**Crystals of space group P4/mmm: net spin moment per atom, volume per atom and density**

What follows are the calculated net spin moment per atom, volume per atom and density of 8 crystals of space group P4/mmm. The method was HSE06, and the program was the unnamed code.

```
crystal,net moment per atom (μB),volume per atom (Å³),density (g/cm³)
Gd4BiSbC4,2.80,20.69,8.090
TiAlAg2,0.33,16.81,7.176
Ti2CoW,0.01,14.88,9.447
MnIr,0.00,14.46,14.196
HfVCo2,0.81,14.42,9.998
CoNiPt2,1.08,13.73,15.358
NiPt,0.74,13.56,15.539
BaYFe2O5,1.00,12.79,6.027
```

At the top of the net spin moment per atom scale sits Gd4BiSbC4, with 2.80 μB. At the bottom sits MnIr, with 0.00 μB. Sorting the crystals by density does not sort them by net spin moment per atom in any recognisable way.